## Computed minimum direct gaps for crystals with the rock-salt structure

Using G0W0@PBE in VASP 6.6.1, we calculated the minimum direct gaps of 9 crystals with the rock-salt structure, and the results are collected in the table below. The structures used here come from an earlier relaxation with r2SCAN, a different method from the one used for the values. The mean atomic mass needs no calculation of this kind, as it follows from the formula alone.

```json
[
  {"crystal": "PbSe", "minimum direct gap (eV)": 0.73, "mean atomic mass (u)": 143.1},
  {"crystal": "BaTe", "minimum direct gap (eV)": 3.11, "mean atomic mass (u)": 132.5},
  {"crystal": "AgBr", "minimum direct gap (eV)": 3.69, "mean atomic mass (u)": 93.9},
  {"crystal": "KI", "minimum direct gap (eV)": 6.16, "mean atomic mass (u)": 83.0},
  {"crystal": "NaI", "minimum direct gap (eV)": 5.79, "mean atomic mass (u)": 74.9},
  {"crystal": "LiI", "minimum direct gap (eV)": 6.08, "mean atomic mass (u)": 66.9},
  {"crystal": "RbCl", "minimum direct gap (eV)": 7.76, "mean atomic mass (u)": 60.5},
  {"crystal": "MgS", "minimum direct gap (eV)": 5.21, "mean atomic mass (u)": 28.2},
  {"crystal": "AlN", "minimum direct gap (eV)": 7.57, "mean atomic mass (u)": 20.5}
]
```

The minimum direct gap spans the range from 0.73 eV for PbSe to 7.76 eV for RbCl. The minimum direct gap and the mean atomic mass pull in opposite directions for most of these crystals, a larger minimum direct gap generally coming with a lower mean atomic mass. The trend is not without exceptions. The minimum direct gap of KI is larger than that of MgS, 6.16 eV compared with 5.21 eV, but the mean atomic mass of KI is higher: 83.0 u against 28.2 u.